Calculated band gaps of crystals of space group P4mm

The table below lists the calculated band gaps of 6 crystals of space group P4mm, obtained with HSE06 in VASP 6.6.1. The crystal structures had been relaxed beforehand with r2SCAN+D3(BJ). Unlike the other columns, the mean atomic mass comes from the formula alone rather than from the calculations.

<table>
<tr><th>crystal</th><th>mean atomic mass (u)</th><th>band gap (eV)</th></tr>
<tr><td>MgSn3O4</td><td>56</td><td>1.540</td></tr>
<tr><td>ZnSnO2</td><td>54</td><td>1.788</td></tr>
<tr><td>MgSnO3</td><td>38</td><td>2.884</td></tr>
<tr><td>MgZrO3</td><td>33</td><td>3.685</td></tr>
<tr><td>MgGeO3</td><td>29</td><td>3.396</td></tr>
<tr><td>MgTiO3</td><td>24</td><td>4.720</td></tr>
</table>

Among these crystals, MgTiO3 has the largest band gap at 4.720 eV, while MgSn3O4 has the smallest at 1.540 eV. In this set the mean atomic mass and the band gap pull in opposite directions: where the mean atomic mass is higher, the band gap is mostly smaller. Still, there are departures from the trend, such as MgZrO3 and MgGeO3. Here MgZrO3 has the higher mean atomic mass, at 33 u against 29 u, while its band gap is larger, at 3.685 eV against 3.396 eV. The mean band gap is 2.071 eV among the 3 crystals that contain tin and 3.934 eV among the rest.